# Computed band gap, ionisation energy and electron affinity across single layers

Using GPAW with SCAN, the band gap, ionisation energy and electron affinity were calculated for 11 single layers, and the table below gives the values. Before these calculations, all structures were relaxed with PBEsol.

| crystal | band gap (eV) | ionisation energy (eV) | electron affinity (eV) |
|---|---|---|---|
| SnSO4 | 4.8 | 8.3 | 3.6 |
| WMoSe4 | 1.6 | 5.4 | 3.8 |
| SbI3 | 2.4 | 6.3 | 3.9 |
| BiSbI6 | 2.5 | 6.4 | 3.9 |
| Sc2Sb2Te3S3 | 1.0 | 5.2 | 4.2 |
| CrCl3 | 3.1 | 7.5 | 4.4 |
| SnSeO4 | 3.8 | 8.2 | 4.4 |
| SnSe2 | 1.0 | 6.3 | 5.2 |
| ZrHfS4 | 1.4 | 6.7 | 5.3 |
| TiSn2S6 | 0.9 | 6.7 | 5.8 |
| ZrSnS4 | 0.6 | 6.9 | 6.3 |

At one end of the range lies ZrSnS4, with an electron affinity of 6.3 eV. At the other lies SnSO4, with 3.6 eV. Where the electron affinity is larger, the band gap is mostly smaller.

SnSeO4 and WMoSe4 run against this tendency: the electron affinity of SnSeO4 is larger (4.4 eV against 3.8 eV), yet its band gap is larger (3.8 eV against 1.6 eV). Further, the band gap of CrCl3 (3.1 eV) is larger than that of SbI3 (2.4 eV), even though CrCl3 has the larger electron affinity of the two, with 4.4 eV against 3.9 eV. The 3 crystals that contain antimony have a mean electron affinity of 4.0 eV, the others one of 4.8 eV.